The table lists the maximum atomic spin moment, maximum shift of a host atom and outward shift of the neighbours of 10 aluminium vacancies in crystals that contain phosphorus, all calculated with PBE in VASP.

```
crystal     crystal structure                                               defect  max. spin moment of an atom (μB)  max. shift of a host atom (Å)  mean outward shift of neighbours (Å)
Al4GaP5                   I-4                         Al vacancy, cell of 29 atoms                             0.255                            0.0                                -0.018
Al4SbP3                   R3m           Al vacancy (site 4 of 4), cell of 31 atoms                             0.227                            0.2                                -0.064
Al3As2P                  Imm2  Al vacancy (next to 2 As and 2 P), cell of 29 atoms                             0.214                            0.1                                -0.070
AlIn2P3                  P3m1                         Al vacancy, cell of 23 atoms                             0.164                            0.3                                 0.096
Al3Ga2InP6               P31m                         Al vacancy, cell of 35 atoms                             0.153                            0.2                                -0.047
Al2AsP                   P3m1  Al vacancy (next to 1 As and 3 P), cell of 35 atoms                             0.151                            0.2                                -0.042
Al2In2AsP3                R3m  Al vacancy (next to 3 As and 1 P), cell of 31 atoms                             0.121                            0.4                                 0.027
AlGa3AsP3                 R3m                         Al vacancy, cell of 31 atoms                             0.119                            0.3                                -0.072
Al5As4P                   R3m           Al vacancy (site 4 of 5), cell of 29 atoms                             0.116                            0.2                                -0.171
AlIn3SbP3                Amm2                         Al vacancy, cell of 31 atoms                             0.070                            0.4                                -0.273
```

Of all entries, the Al vacancy in Al4GaP5 shows the largest maximum atomic spin moment (0.255 μB), while the Al vacancy in AlIn3SbP3 shows the smallest maximum atomic spin moment (0.070 μB). On the whole, the crystals with the larger maximum atomic spin moment have the smaller maximum shift of a host atom. The tendency fails for the Al vacancy in AlIn2P3 against the Al vacancy in Al5As4P: the maximum atomic spin moment of the Al vacancy in AlIn2P3 is larger (0.164 μB versus 0.116 μB), and still its maximum shift of a host atom is larger (0.3 Å versus 0.2 Å). On average, the maximum atomic spin moment is 0.127 μB for the 4 crystals that contain indium and 0.180 μB for the others.